The table below lists the density, shear modulus and elastic constant C12 of 13 crystals of space group P3m1 that contain nitrogen, as calculated with MACE-MPA-0 in MACE 0.3.16.

| crystal | density (g/cm³) | shear modulus (GPa) | C12 (GPa) |
|---|---|---|---|
| Mg4Si3SnN8 | 3.578 | 47.2 | 111.41 |
| YAlAsN | 4.110 | 16.7 | 85.72 |
| Al2Ga2PN3 | 4.251 | 71.1 | 82.65 |
| Al2InN3 | 4.770 | 87.0 | 112.00 |
| Ga6Sb2P3N | 4.861 | 19.7 | 56.49 |
| GaIn2As2N | 5.662 | 26.4 | 44.13 |
| YScGaN3 | 5.715 | 77.6 | 122.71 |
| VFe2N3 | 5.727 | 29.0 | 122.45 |
| AlIn3N4 | 6.021 | 58.8 | 91.45 |
| TiCr3Mo4N8 | 7.703 | 167.2 | 232.43 |
| ZrHfNb2N4 | 9.390 | 175.2 | 177.07 |
| HfNb2CN2 | 9.880 | 125.4 | 214.59 |
| Nb2WCN2 | 10.558 | 129.6 | 251.85 |

The shear modulus ranges from 16.7 GPa for YAlAsN to 175.2 GPa for ZrHfNb2N4. Crystals with a higher shear modulus tend to have a higher elastic constant C12 as well, although the relation is not strict. One departure from the trend concerns Al2Ga2PN3 and VFe2N3. With a shear modulus of 71.1 GPa, Al2Ga2PN3 lies above VFe2N3 at 29.0 GPa, but its elastic constant C12, 82.65 GPa, is lower than that of VFe2N3, 122.45 GPa. Likewise, GaIn2As2N has a higher shear modulus than YAlAsN (26.4 GPa and 16.7 GPa, respectively), while the elastic constant C12 of GaIn2As2N, 44.13 GPa, is lower than the value of 85.72 GPa found for YAlAsN. Averaged over the 3 crystals that contain niobium, the shear modulus is 143.4 GPa. For the remaining crystals the mean is 60.1 GPa. It remains outside the scope of such calculations to show whether all these crystals can be made, and some are known only on paper.